Calculated net spin moment per atom and work function of films that contain chromium

The table lists net spin moment per atom and work function for 9 films that contain chromium, calculated with r2SCAN in VASP. Structures were relaxed beforehand with PBEsol.

\begin{tabular}{lrrrr}
\hline
crystal & crystal structure & film & net moment per atom (μB) & work function (eV) \\
\hline
CrTe(10-10) & NiAs type & 7.0 Å & 2.00 & 4.6 \\
TiCrN2(110) & P4/mmm & 6.2 Å & 0.75 & 3.4 \\
CrCuS2(11-20) & R3m & 5.2 Å & 0.75 & 5.2 \\
CrSb2(001) & Pnnm & 6.3 Å & 1.18 & 4.3 \\
Ti2CrN3(001) & Immm & 4.4 Å & 0.42 & 3.4 \\
Cr2SbTe(11-20) & P-6m2 & 8.0 Å & 1.75 & 4.6 \\
Zr2Ti2CrN5(010) & Immm & 6.5 Å & 0.33 & 3.0 \\
CrF2(001) & P2\_1/c & 11.8 Å & 1.33 & 4.3 \\
CrB2(11-20) & P6/mmm & 5.9 Å & 0.14 & 5.5 \\
\hline
\end{tabular}

Of all entries, CrB2(11-20) has the largest work function, at 5.5 eV, and Zr2Ti2CrN5(010) the smallest, at 3.0 eV. Here the work function and the net spin moment per atom are not clearly related. For the 3 entries that contain titanium, the mean work function comes to 3.3 eV, compared with 4.8 eV for the rest.